The following table contains calculated values of the mean nearest-neighbour distance and density for 15 crystals of space group P6_3/mmc. The calculations were carried out in VASP with PBEsol.

```
crystal  mean nearest-neighbour distance (Å)  density (g/cm³)
CaNi2Si                               2.4429             4.68
Ti2SnP                                2.5107             5.81
CaHfO3                                2.1169             6.37
Ti3InN2                               2.2136             6.38
RuSi                                  2.3255             6.46
CuMoN2                                2.1046             8.17
LiTaSe2                               2.6083             8.18
Ag3P                                  2.5515             8.66
MnCoSn                                2.5305             9.18
CuAg3                                 2.7600            10.42
HfCuSn                                2.7048            11.25
Hf4SiN3                               2.2978            12.62
InCuAu                                2.6697            12.62
InCoAu                                2.6262            13.10
CuHg3                                 2.8193            14.37
```

As a rule, the crystals with the larger mean nearest-neighbour distance are also those with the higher density. LiTaSe2 and Hf4SiN3 run against this tendency. Although LiTaSe2 has the larger mean nearest-neighbour distance (2.6083 Å, compared with 2.2978 Å for Hf4SiN3), its density of 8.18 g/cm³ is lower than the 12.62 g/cm³ of Hf4SiN3. The mean nearest-neighbour distance is nearly the same for RuSi and Hf4SiN3, at 2.3255 Å and 2.2978 Å. Their density, however, is 6.46 g/cm³ and 12.62 g/cm³. In this set, the mean nearest-neighbour distance is largest for CuHg3 and smallest for CuMoN2, with values of 2.8193 Å and 2.1046 Å.